The table lists 13 films with (110) faces that contain chlorine with their electron affinity and minimum direct gap. We calculate all values with PBEsol in VASP.

| crystal | crystal structure | film | electron affinity (eV) | minimum direct gap (eV) |
|---|---|---|---|---|
| KCl(110) | – | 9 Å, K at the surface | 1.401 | 4.5 |
| CsRbCl2(110) | P4/mmm | 13.5 Å | 1.168 | 4.6 |
| Na3BrCl2(110) | I4/mmm | 5.7 Å | 1.911 | 4.8 |
| Cu5Br2Cl3(110) | – | 9 Å, Br at the surface | 4.060 | 1.1 |
| Rb4HCl3(110) | P4/mmm | 12.9 Å | 0.935 | 3.2 |
| CuCl(110) | – | 9 Å, Cl at the surface | 4.114 | 1.1 |
| Na2BrCl(110) | P4/mmm | 8.7 Å | 1.933 | 4.6 |
| PbCl2(110) | fluorite | 9.8 Å | 3.318 | 3.6 |
| CsCl(110) | rock salt | 7.3 Å | 1.351 | 4.0 |
| KNaCl2(110) | – | 9 Å, Na at the surface | 2.188 | 4.1 |
| Cu5I2Cl3(110) | – | 9 Å, I at the surface | 3.785 | 0.8 |
| LiCuCl2(110) | – | 7 Å, Cu at the surface | 3.976 | 1.5 |
| Cu5Cl3F2(110) | – | 9 Å, F at the surface | 4.140 | 1.2 |

The minimum direct gap of Na3BrCl2(110) is 4.8 eV. This is the largest value here. The smallest value belongs to Cu5I2Cl3(110), at 0.8 eV. The minimum direct gap and the electron affinity tend to move in opposite directions. A larger minimum direct gap usually goes with a smaller electron affinity. An exception is Na2BrCl(110) against Rb4HCl3(110). Its minimum direct gap is larger (4.6 eV against 3.2 eV), yet its electron affinity is larger (1.933 eV against 0.935 eV). The 5 crystals that contain copper have a mean minimum direct gap of 1.1 eV. The others have a mean of 4.2 eV.